Maximum atomic spin moments across a set of crystals that contain antimony

For this report, 14 crystals that contain antimony were studied. Their maximum atomic spin moments, as calculated with PBE in GPAW, are shown in the table. The crystal structures used here had been relaxed beforehand with a different method, PBEsol. Unlike the other columns, the mean atomic mass was not calculated in the runs but simply worked out from the formula.

| crystal | structure | max. spin moment of an atom (μB) | mean atomic mass (u) |
|---|---|---|---|
| Mn2BiSbSe4I2 | Cm | 4.16 | 101.0 |
| Mn2Cu2SbAs | P4mm | 3.23 | 72.3 |
| MnSnSbN | P3m1 | 2.96 | 77.4 |
| KCrSbAsS7 | P1 | 2.49 | 46.6 |
| Mn2InSb | P-6m2 | 2.36 | 86.6 |
| InFe2Sb | P-6m2 | 2.08 | 87.1 |
| Cr2BiSb3 | Pm | 1.98 | 113.0 |
| Y2AlFe2Sb | Amm2 | 1.76 | 73.0 |
| V2Sb2P3Cl3 | Pmm2 | 1.66 | 54.5 |
| VSbO4 | I-4m2 | 1.61 | 39.4 |
| ZnFe2HgSb4 | P-3m1 | 1.13 | 108.1 |
| VPb2SbO6 | Pmm2 | 0.70 | 68.3 |
| CeSb | rock salt | 0.67 | 130.9 |
| CaCoNiSb2 | I-4m2 | 0.62 | 80.2 |

Looking at the maximum atomic spin moment, the two ends of the range are Mn2BiSbSe4I2 with 4.16 μB and CaCoNiSb2 with 0.62 μB. Knowing the mean atomic mass of a crystal here does not say much about its maximum atomic spin moment.